Table: mean nearest-neighbour distance and Young's modulus of crystals of two elements

The table below lists the mean nearest-neighbour distance and Young's modulus of 12 crystals of two elements, all calculated with PET-OMAD-S in UPET.

\begin{tabular}{lrr}
\hline
crystal & mean nearest-neighbour distance (Å) & Young's modulus (GPa) \\
\hline
BaPb (Cmcm) & 3.368 & 28.98 \\
InSb (C2/m) & 3.246 & 29.66 \\
LiSb (P4/mmm) & 3.070 & 39.43 \\
Li7Sn2 (Cmmm) & 2.715 & 52.35 \\
Ga6As (R-3m) & 2.424 & 55.49 \\
PbSe (rock salt) & 3.052 & 56.38 \\
MgO (P4\_2/mnm) & 1.958 & 92.00 \\
Hf3Pd5 (P4/mmm) & 2.761 & 131.01 \\
CoSb (NiAs type) & 2.555 & 177.34 \\
TaNi2 (I4/mmm) & 2.569 & 192.93 \\
NbP (WC type) & 2.525 & 253.32 \\
VN (rock salt) & 2.035 & 397.06 \\
\hline
\end{tabular}

Of the crystals in the table, VN had the highest Young's modulus (397.06 GPa) and BaPb the lowest Young's modulus (28.98 GPa). In most cases, a crystal with a larger mean nearest-neighbour distance showed a lower Young's modulus.

Against this tendency, the Young's modulus of Hf3Pd5 (131.01 GPa) was higher than that of Ga6As (55.49 GPa), even though Hf3Pd5 had the larger mean nearest-neighbour distance (2.761 Å against 2.424 Å). TaNi2 and MgO also went against the trend. TaNi2 had the larger mean nearest-neighbour distance of the two (2.569 Å against 1.958 Å), but its Young's modulus was higher, at 192.93 GPa against 92.00 GPa for MgO.